We consider 9 crystals that contain zinc. Their band gaps were calculated with SIESTA at the optB88-vdW level and are listed below. All structures were first relaxed with PBEsol, and the calculations were then performed on them. The mean atomic mass is not a result of the calculations. It follows directly from the chemical formula.

```
crystal,structure,band gap (eV),mean atomic mass (u)
CaZnAg,C2/m,0.000,71
Mn2ZnCoGe2,P-6m2,0.000,63
ZnPt6Sn,Fm-3m,0.000,169
Ba2ZnHgO4,P4/mmm,0.000,76
Zn3HgSeS3,P3m1,0.998,71
Zn3Cd3SeS5,Cm,1.468,64
HfZnO3,R3c,3.819,58
MgZnAl4O8,F-43m,4.713,23
ZnP2O6,Cc,5.022,25
```

On the whole, the crystals with the higher mean atomic mass are those with the smaller band gap. Zn3HgSeS3 and Mn2ZnCoGe2 form an exception: with mean atomic mass values of 71 u and 63 u, the band gap of Zn3HgSeS3 (0.998 eV) is larger than that of Mn2ZnCoGe2 (0.000 eV).